**Films with (001) faces: mean nearest-neighbour distance, work function and density of states near the Fermi level**

Here are 20 films with (001) faces with their mean nearest-neighbour distance, work function and density of states near the Fermi level. The values come from PBE calculations run in Quantum ESPRESSO 7.5.

| crystal | crystal structure | film | mean nearest-neighbour distance (Å) | work function (eV) | DOS within 0.2 eV of the Fermi level (states/eV per atom) |
|---|---|---|---|---|---|
| Ti2N(001) | I4_1/amd | 8.9 Å | 2.06 | 3.556 | 0.579 |
| HfNbO4(001) | P2_1/c | 8.0 Å | 1.97 | 3.462 | 0.627 |
| HfSi(001) | – | 8 Å, Hf at the surface | 2.56 | 4.022 | 0.757 |
| MoSi2(001) | I4/mmm | 11.8 Å | 2.56 | 4.470 | 0.355 |
| MgPb(001) | C2/m | 5.4 Å | 3.18 | 3.967 | 0.583 |
| Pt(001) | fcc | 17.9 Å | 2.79 | 5.675 | 1.929 |
| Ni3Pt(001) | C2/c | 7.3 Å | 2.48 | 5.081 | 1.721 |
| Au(001) | fcc | 8.3 Å | 2.92 | 5.074 | 0.315 |
| ZrHf2Si3(001) | – | 8 Å, Zr at the surface | 2.56 | 3.850 | 0.840 |
| HfVGa(001) | – | 7 Å, Ga at the surface | 2.66 | 3.498 | 0.674 |
| TaC(001) | rock salt | 17.9 Å | 2.20 | 3.585 | 0.331 |
| Ag(001) | fcc | 12.4 Å | 2.91 | 4.239 | 0.274 |
| WMo2(001) | Fmmm | 13.4 Å | 2.69 | 4.499 | 0.774 |
| Zr2TiC3(001) | Immm | 9.7 Å | 2.18 | 3.039 | 0.240 |
| NiSi(001) | P2_13 | 6.8 Å | 2.32 | 4.605 | 0.387 |
| Zr(001) | fcc | 9.1 Å | 3.09 | 3.917 | 1.972 |
| AuSn4(001) | Ccce | 13.1 Å | 2.84 | 4.228 | 0.525 |
| Ru(001) | fcc | 9.5 Å | 2.63 | 4.834 | 1.544 |
| MoP4(001) | C2/c | 5.5 Å | 2.23 | 4.988 | 0.389 |
| Ge(001) | Pm-3m | 10.8 Å | 2.61 | 4.149 | 0.495 |

I don't see any clear relation between the density of states near the Fermi level and the mean nearest-neighbour distance in this table. Of all the crystals listed, Zr(001) has the highest density of states near the Fermi level and Zr2TiC3(001) the lowest density of states near the Fermi level: 1.972 states/eV per atom and 0.240 states/eV per atom, respectively. With 0.579 states/eV per atom and 0.583 states/eV per atom, Ti2N(001) and MgPb(001) are almost level in density of states near the Fermi level. Their mean nearest-neighbour distance is another matter: 2.06 Å against 3.18 Å.